In the following table, 7 crystals that contain scandium are compared by their volume per atom and density, as calculated with PET-OMat-S in UPET.

```
crystal	structure	volume per atom (Å³)	density (g/cm³)
YSc6GaN8	C2/m	11.8	4.758
ScAl3In2N6	P31m	13.0	4.671
LiScZn2O4	P4/mmm	11.2	4.585
Sc2Al2In3N7	R3m	11.3	6.162
YbScSb4	Amm2	25.7	7.606
ScAgO2	R-3m	14.2	5.421
Na4ScNbN4	P2/m	16.5	2.885
```

At 25.7 Å³, YbScSb4 has the largest volume per atom in the table, and LiScZn2O4, at 11.2 Å³, has the smallest. Knowing the density of a crystal in this table gives little indication of its volume per atom. Mean atomic mass divided by volume per atom gives the density. When the mass is in u and the volume in Å³, a factor of 1.6605 converts this to g/cm³.